## Ionisation energy and band gap for a set of films with (11-20) faces

Below are 15 films with (11-20) faces with their ionisation energy and band gap. The values come from calculations with PBE, run in GPAW 26.7.0. All structures had been relaxed with LDA first. That is a different method from the one used here.

| crystal | crystal structure | film | ionisation energy (eV) | band gap (eV) |
|---|---|---|---|---|
| AlGaO3(11-20) | R3c | 4.9 Å | 6.8 | 2.13 |
| SnPbTe2(11-20) | R-3m | 8.9 Å | 4.5 | 0.58 |
| InCuO2(11-20) | P6_3/mmc | 4.9 Å | 4.4 | 0.27 |
| Na2BrCl(11-20) | R-3m | 15.9 Å | 6.0 | 4.13 |
| HgZnTe2(11-20) | R3m | 6.6 Å | 5.0 | 1.23 |
| AlGaSbAs(11-20) | R3m | 8.3 Å | 4.9 | 0.80 |
| LiZnSb(11-20) | P6_3mc | 8.7 Å | 3.9 | 0.68 |
| LiBSe2(11-20) | P3m1 | 8.8 Å | 4.4 | 1.27 |
| Si3GeSnC3(11-20) | P3m1 | 6.7 Å | 4.4 | 0.37 |
| CdHgSeS(11-20) | R3m | 8.4 Å | 5.5 | 1.13 |
| In3AsP2(11-20) | P3m1 | 4.2 Å | 5.2 | 1.73 |
| GaSb(11-20) | – | 8 Å, Sb at the surface | 4.8 | 0.96 |
| AlInAsP(11-20) | R3m | 8.1 Å | 5.2 | 1.31 |
| Ga3AsP2(11-20) | P3m1 | 7.7 Å | 5.2 | 1.10 |
| BN(11-20) | wurtzite | 7.7 Å | 6.4 | 3.97 |

- The band gap is largest for Na2BrCl(11-20) (4.13 eV) and smallest for InCuO2(11-20) (0.27 eV).
- The ionisation energy and the band gap tend to rise together. A higher ionisation energy mostly goes with a larger band gap.
- AlGaSbAs(11-20) is an exception. Its ionisation energy is higher than that of LiBSe2(11-20) (4.9 eV against 4.4 eV). But its band gap is smaller: 0.80 eV against 1.27 eV.